**Distance to the site's neighbours and change in volume per atom across point defects in crystals that contain antimony**

This table gives calculated distance to the site's neighbours and change in volume per atom for 10 point defects in crystals that contain antimony. The calculations used r2SCAN and were run in VASP.

| crystal | crystal structure | defect | mean distance to neighbours (Å) | change in volume (%) |
|---|---|---|---|---|
| RhSbS | P2_13 | 25% Cl | 2.6083 | 2.762 |
| Cs3Sb2Cl9 | P321 | Te-doped, cell of 28 atoms | 2.8678 | 2.741 |
| ScNiSb | half-Heusler | 12.5% Ag | 2.7602 | 2.580 |
| Ga2InSb2As | I-4m2 | Sn-doped, cell of 30 atoms | 2.8170 | 1.334 |
| ZnSnSb2 | I-42d | Te-doped, cell of 32 atoms | 2.8473 | 1.294 |
| CoSbS | P2_13 | 12.5% Ni | 2.4577 | 0.691 |
| LiSb | P4/mmm | Au-doped, cell of 32 atoms | 3.0915 | 0.421 |
| GaIn2Sb3 | Pm | Sn-doped, cell of 24 atoms | 2.7465 | −0.265 |
| Cu2Sb | P4/nmm | 25% Sn | 2.7519 | −0.780 |
| KSb2 | C2/m | 16.7% Sr | 3.8141 | −2.388 |

The change in volume per atom and the distance to the site's neighbours show no clear relation in this table.